In the table below are the minimum optical phonon frequency and density of 13 crystals of three elements. These values were not taken from elsewhere but calculated by us with PET-OMAD-S in UPET. No calculation stands behind the mean atomic mass, which we obtained from the formula of each crystal.

| crystal | min. optical phonon at Γ (cm⁻¹) | density (g/cm³) | mean atomic mass (u) |
|---|---|---|---|
| Sc2AlN3 (Immm) | 142 | 4.28 | 26.49 |
| YVS4 (I4_1/amd) | −32 | 3.18 | 44.68 |
| LiW2O6 (Fm-3m) | −167 | 6.94 | 52.29 |
| Ga2In5N7 (R3m) | 40 | 6.71 | 57.97 |
| InAgO2 (R-3m) | 80 | 7.20 | 63.67 |
| CaGa2As2 (R-3m) | 73 | 4.84 | 65.87 |
| Li2InIr (F-43m) | 151 | 8.80 | 80.23 |
| TaNbP2 (Pc) | 122 | 8.99 | 83.95 |
| LaRu4As12 (Im-3) | 46 | 7.80 | 84.84 |
| NbRu2Mo (P4/mmm) | 100 | 10.91 | 97.75 |
| HfMoSi (P3m1) | 124 | 9.64 | 100.84 |
| ZrTiIr4 (F-43m) | −104 | 15.66 | 151.33 |
| Pb3SbP (Pmm2) | 30 | 7.66 | 154.87 |

Among these crystals, Li2InIr has the highest minimum optical phonon frequency, at 151 cm⁻¹, while LiW2O6 has the lowest, at −167 cm⁻¹. As far as this table shows, the density and the minimum optical phonon frequency vary independently of each other. This table reports the computed phonon frequencies, with imaginary frequencies given as negative numbers. Any such value indicates that the structure is not stable in its present form.